This table gives the maximum gap near the Fermi level and maximum atomic spin moment for 10 point defects in crystals that contain oxygen. The values come from calculations with HSE06, done in the unnamed plane-wave code. All structures had first been relaxed with LDA.

| crystal | crystal structure | defect | max. gap near the Fermi level (eV) | max. spin moment of an atom (μB) |
|---|---|---|---|---|
| Al3GaO6 | R3 | Al vacancy (site 3 of 3), cell of 39 atoms | 5.362 | 0.5 |
| ScZnInO4 | R3m | Zn-on-In antisite, cell of 28 atoms | 3.302 | 0.2 |
| Ba2TiSnO6 | Fm-3m | Sn vacancy, cell of 39 atoms | 3.197 | 0.4 |
| YScAl2O6 | R3 | Ge-doped, cell of 40 atoms | 3.139 | 0.2 |
| Ba2ZrTiO6 | P4mm | Ti vacancy, cell of 39 atoms | 3.101 | 0.6 |
| BaTiO3 | Amm2 | Ti vacancy, +2.4% biaxial strain in the (001) plane, cell of 29 atoms | 2.864 | 0.5 |
| La2O3 | C2/m | N-doped, −2.4% biaxial strain in the (10-10) plane, cell of 40 atoms | 2.596 | 0.7 |
| HfMnO3 | R3c | O vacancy, cell of 39 atoms | 2.168 | 4.1 |
| Ti2NbVO8 | Cm | Zr-doped, cell of 36 atoms | 2.015 | 1.4 |
| KCoO2 | P4/nmm | Pb-doped, cell of 32 atoms | 1.511 | 2.8 |

In most cases, a larger maximum atomic spin moment goes with a smaller maximum gap near the Fermi level. Compare the Al vacancy in Al3GaO6 with Ge-doped YScAl2O6. The maximum atomic spin moment is larger for the Al vacancy in Al3GaO6 (0.5 μB) than for Ge-doped YScAl2O6 (0.2 μB). Still, the maximum gap near the Fermi level of the Al vacancy in Al3GaO6 is larger, at 5.362 eV against 3.139 eV. The maximum gap near the Fermi level of the Al vacancy in Al3GaO6 is 5.362 eV, the largest in the table. The maximum gap near the Fermi level of Pb-doped KCoO2 is 1.511 eV, the smallest.